In this round I calculated volume per atom, minimum direct gap and density for 10 crystals of space group P4_2/mnm using the unnamed plane-wave code with r2SCAN, and I list the values here. Mean atomic masses follow from the formulas alone. They are not output of the calculations.

| crystal | volume per atom (Å³) | minimum direct gap (eV) | density (g/cm³) | mean atomic mass (u) |
|---|---|---|---|---|
| SiO2 | 7.8 | 6.512 | 4.3 | 20.03 |
| TiO2 | 10.4 | 2.220 | 4.2 | 26.62 |
| MgSb2O6 | 11.2 | 2.115 | 6.0 | 40.42 |
| In2MoO6 | 12.3 | 1.339 | 6.3 | 46.84 |
| In2WO6 | 12.3 | 2.035 | 7.6 | 56.61 |
| HfO2 | 12.6 | 4.531 | 9.3 | 70.16 |
| ZrO2 | 12.9 | 4.128 | 5.3 | 41.07 |
| CdO | 17.0 | 0.170 | 6.3 | 64.20 |
| In3Ru | 22.5 | 0.776 | 8.2 | 111.38 |
| AlSb | 31.0 | 1.297 | 4.0 | 74.37 |

Among these results, SiO2 has the smallest volume per atom (7.8 Å³) and AlSb the largest volume per atom (31.0 Å³). On the whole, a higher mean atomic mass is mostly found in the crystals whose volume per atom is larger.

I note an exception in ZrO2 compared with In2WO6: its volume per atom is larger (12.9 Å³ versus 12.3 Å³), while its mean atomic mass is lower (41.07 u versus 56.61 u). The volume per atom shows no steady direction along TiO2 10.4 Å³, ZrO2 12.9 Å³, HfO2 12.6 Å³, where one element is replaced by the next one down its group.